For 13 crystals that contain sulfur, the volume per atom and density were calculated with PBE using VASP 6.6.1, and the table gives the results. The mean atomic mass comes from the chemical formula, not from the calculations.

\begin{tabular}{lrrrr}
\hline
crystal & structure & volume per atom (Å³) & mean atomic mass (u) & density (g/cm³) \\
\hline
Cd5HgS6 & P3m1 & 26.3 & 79.58 & 5.0 \\
ZnS & I-4m2 & 20.2 & 48.72 & 4.0 \\
Hf3SnS4 & P4/mmm & 18.4 & 97.80 & 8.8 \\
Ga2TeS5 & I4 & 26.4 & 53.42 & 3.4 \\
MgS & Pbca & 21.2 & 28.18 & 2.2 \\
SrCaSO & P4/mmm & 21.7 & 43.94 & 3.4 \\
Cd2S5 & Imm2 & 29.1 & 55.02 & 3.1 \\
MgCdTeS & P3m1 & 26.9 & 74.09 & 4.6 \\
CdS3 & P6/mmm & 24.6 & 52.15 & 3.5 \\
MgBe3S & Pm-3m & 14.8 & 16.68 & 1.9 \\
W4HS8 & Cm & 20.2 & 76.37 & 6.3 \\
CdS & P6\_3mc & 26.2 & 72.23 & 4.6 \\
ZnCd4S & P4/mmm & 23.6 & 91.18 & 6.4 \\
\hline
\end{tabular}

Crystals with a higher mean atomic mass mostly have a higher density as well. The tendency fails for Cd2S5 and ZnS. Although Cd2S5 has the higher mean atomic mass, 55.02 u against 48.72 u, its density of 3.1 g/cm³ is lower than the 4.0 g/cm³ of ZnS. Volume per atom explains why Cd2S5 is less dense than ZnS. It is 29.1 Å³ for Cd2S5 and 20.2 Å³ for ZnS. With density defined as mean atomic mass over volume per atom, this outweighs the heavier atoms of Cd2S5.